### Comparing shear modulus, Poisson's ratio and reflectance at 589 nm in crystals of three elements

This table collects calculated values for 12 crystals of three elements. The properties shown are shear modulus, Poisson's ratio and reflectance at 589 nm, and every value comes from PBEsol calculations in VASP.

| crystal | structure | shear modulus (GPa) | Poisson's ratio | reflectance at 589 nm (%) |
|---|---|---|---|---|
| ZrV3N4 | Pm-3m | 172.8 | 0.26 | 62.45 |
| Ca3SnO | Pm-3m | 50.1 | 0.17 | 41.22 |
| Mg2AsP7 | P1 | 35.4 | 0.25 | 37.61 |
| GaCuSe2 | I-42d | 30.7 | 0.31 | 34.02 |
| CuAsN2 | I-42d | 68.3 | 0.32 | 32.55 |
| AlCuS2 | Pmn2_1 | 31.4 | 0.33 | 27.61 |
| AlAgSe2 | I-42d | 18.3 | 0.37 | 26.23 |
| Sc3Ga5N8 | I-4m2 | 61.0 | 0.34 | 22.47 |
| ZnCN2 | R-3m | 32.7 | 0.38 | 18.01 |
| Ba2CuO3 | Immm | 41.3 | 0.31 | 16.62 |
| Mg3ZnS4 | P-43m | 21.0 | 0.35 | 16.50 |
| NaCdF3 | cubic perovskite | 18.6 | 0.37 | 4.08 |

Of all the crystals in the table, ZrV3N4 has the highest reflectance at 589 nm, at 62.45 %, and NaCdF3 has the lowest reflectance at 589 nm, at 4.08 %. Comparing any two crystals in the table, the one with the higher Poisson's ratio will usually have the lower reflectance at 589 nm. This is a general pattern rather than a rule without exceptions. AlAgSe2 does not follow this pattern. Its Poisson's ratio of 0.37 is higher than the 0.31 of Ba2CuO3, yet its reflectance at 589 nm, 26.23 %, is higher than that of Ba2CuO3 (16.62 %).